Debye temperature and mean nearest-neighbour distance across a set of crystals of four elements

For 14 crystals of four elements, we calculated the Debye temperature and mean nearest-neighbour distance with PBEsol, running VASP. Here is what came out. The mean atomic mass is given by the formula of each crystal and is not an output of the calculations.

| crystal | structure | elastic Debye temperature (K) | mean nearest-neighbour distance (Å) | mean atomic mass (u) |
|---|---|---|---|---|
| K4ZnAsP | R3m | 197.8 | 2.8464 | 47 |
| LiLaCdAs2 | Pmmm | 284.6 | 2.7918 | 82 |
| Li4Mg3ZnAs4 | P-43m | 413.7 | 2.6186 | 39 |
| Li4Zn4As3P | P-43m | 411.9 | 2.5008 | 45 |
| SrCaRu4P4 | Cmmm | 434.4 | 2.4878 | 66 |
| Ga2In2AsP3 | Amm2 | 328.6 | 2.4298 | 67 |
| InBAsP | Pmm2 | 358.8 | 2.1777 | 58 |
| Ba2TaRuO6 | Fm-3m | 479.7 | 2.1723 | 65 |
| TiMoCN | P4/mmm | 727.5 | 2.1290 | 42 |
| Sr2ScTaO6 | P4/mmm | 542.3 | 2.1289 | 50 |
| Sc3Al2InN6 | P31m | 525.5 | 1.9777 | 32 |
| Al4CN2O | I-42m | 840.7 | 1.9107 | 20 |
| SiGeSn2O8 | Pmmm | 628.2 | 1.9064 | 39 |
| GaInB2N4 | P2/m | 443.5 | 1.5431 | 33 |

At the top end of the Debye temperature column is Al4CN2O (840.7 K), and at the bottom end is K4ZnAsP (197.8 K). On the whole, the mean nearest-neighbour distance goes down as the Debye temperature goes up, although some crystals may not fit the trend. Compare TiMoCN with GaInB2N4. The Debye temperature is higher for TiMoCN (727.5 K against 443.5 K), but the mean nearest-neighbour distance of TiMoCN is larger (2.1290 Å against 1.5431 Å). The mean Debye temperature is 332.6 K among the 6 crystals that contain arsenic and 577.7 K among those that don't.